## A table of Debye temperature, maximum zone-centre phonon frequency without LO shift, Poisson's ratio and shear modulus for crystals that contain sulfur

The table below lists the Debye temperature, maximum zone-centre phonon frequency without LO shift, Poisson's ratio and shear modulus of 10 crystals that contain sulfur, all calculated with Stillinger-Weber in LAMMPS.

```
crystal,elastic Debye temperature (K),"max. phonon at Γ, no LO shift (cm⁻¹)",Poisson's ratio,shear modulus (GPa)
Cd6SeS5 (P-4m2),316.07,380.8,0.2285,39.58
Cd5HgSeS5 (Cm),290.87,375.4,0.2486,36.56
Cd2SeS (R3m),288.90,363.1,0.2404,35.93
Zn3TeSeS (Imm2),302.61,426.4,0.3241,34.41
Zn7SeS6 (Imm2),302.83,467.7,0.3539,25.92
Hg3SeS2 (Imm2),189.06,344.9,0.3405,22.23
Hg2SeS (P3m1),182.68,338.7,0.3402,21.28
Hg3Se2S (I-4m2),176.65,337.0,0.3393,20.38
Hg10TeSe8S (Cm),164.79,329.3,0.3402,18.51
Hg5TeSe3S (Imm2),161.61,333.2,0.3449,17.76
```

The maximum zone-centre phonon frequency without LO shift ranges from 329.3 cm⁻¹ for Hg10TeSe8S up to 467.7 cm⁻¹ for Zn7SeS6. In most cases, a crystal whose maximum zone-centre phonon frequency without LO shift is higher also has a higher Debye temperature. Not every pair follows this. The Debye temperature of Zn3TeSeS (302.61 K) is lower than that of Cd6SeS5 (316.07 K), even though Zn3TeSeS has a higher maximum zone-centre phonon frequency without LO shift, 426.4 cm⁻¹ against 380.8 cm⁻¹. Among the crystals in the table, 6 contain mercury. Their mean maximum zone-centre phonon frequency without LO shift is 343.1 cm⁻¹, whereas the mean for the others is 409.5 cm⁻¹.

Calculations of this kind do not tell us whether all of these crystals can actually be made, and some exist only on paper.